This memo covers 9 crystals of space group R3c. For each one the table gives the band gap, formation energy and mean nearest-neighbour distance, calculated with PBEsol in VASP 6.6.1.

| crystal | band gap (eV) | formation energy (eV/atom) | mean nearest-neighbour distance (Å) |
|---|---|---|---|
| CdGeSe3 | 0.00 | −0.1884 | 2.4865 |
| VAgS3 | 0.00 | −0.4264 | 2.2502 |
| ZrZnO3 | 3.67 | −2.6407 | 2.0119 |
| VCrO3 | 0.00 | −2.1284 | 1.9556 |
| Zr3CN | 0.00 | −1.1519 | 2.2640 |
| AlBiO3 | 2.79 | −2.2117 | 1.9745 |
| MgHfO3 | 5.20 | −3.3050 | 2.0279 |
| CrSbO3 | 1.45 | −1.6120 | 1.9875 |
| AlFeO3 | 0.19 | −2.1104 | 1.8929 |

Sorting the table by band gap puts most crystals in roughly the reverse order by formation energy, so a larger band gap usually means a lower formation energy. Not every crystal fits. Compared with VCrO3, CrSbO3 has a larger band gap (1.45 eV versus 0.00 eV) but a higher formation energy (−1.6120 eV/atom versus −2.1284 eV/atom).

Averaged over the 6 crystals that contain oxygen, the formation energy is −2.3347 eV/atom, against −0.5889 eV/atom for the rest. Of all entries, CdGeSe3 shows the highest formation energy (−0.1884 eV/atom), while MgHfO3 shows the lowest formation energy (−3.3050 eV/atom).